**Table of maximum gap near the Fermi level and maximum atomic spin moment for cadmium-doped crystals that contain oxygen**

The maximum gap near the Fermi level and maximum atomic spin moment shown here were obtained from HSE06 calculations in VASP 6.6.1 for 7 cadmium-doped crystals that contain oxygen. All crystals had first been relaxed with PBEsol, and these structures were then used for the calculations.

```
crystal    crystal structure                                                                defect  max. gap near the Fermi level (eV)  max. spin moment of an atom (μB)
Mn3O4               I4_1/amd                                            Cd-doped, cell of 28 atoms                                 1.9                              4.43
AlGaIn2O6              P-6m2                                            Cd-doped, cell of 40 atoms                                 2.2                              0.22
NaScO2                  R-3m  Cd-doped, +4.5% biaxial strain in the (0001) plane, cell of 28 atoms                                 3.3                              0.31
LaAlO3                  R-3c                                            Cd-doped, cell of 40 atoms                                 5.3                              0.10
LaYO3                   P3m1                                            Cd-doped, cell of 30 atoms                                 4.9                              0.10
AlGaCu2O4              P-3m1                                            Cd-doped, cell of 32 atoms                                 2.3                              0.13
AlCuO2                  R-3m                                            Cd-doped, cell of 28 atoms                                 2.5                              0.18
```

Averaged over the 4 crystals that contain aluminium, the maximum atomic spin moment was 0.16 μB. For the other crystals it was 1.61 μB. Crystals with a larger maximum atomic spin moment tended to have a smaller maximum gap near the Fermi level. An exception to this was Cd-doped NaScO2: its maximum atomic spin moment (0.31 μB) was larger than that of Cd-doped AlGaCu2O4 (0.13 μB), but its maximum gap near the Fermi level (3.3 eV) was larger than that of Cd-doped AlGaCu2O4 (2.3 eV).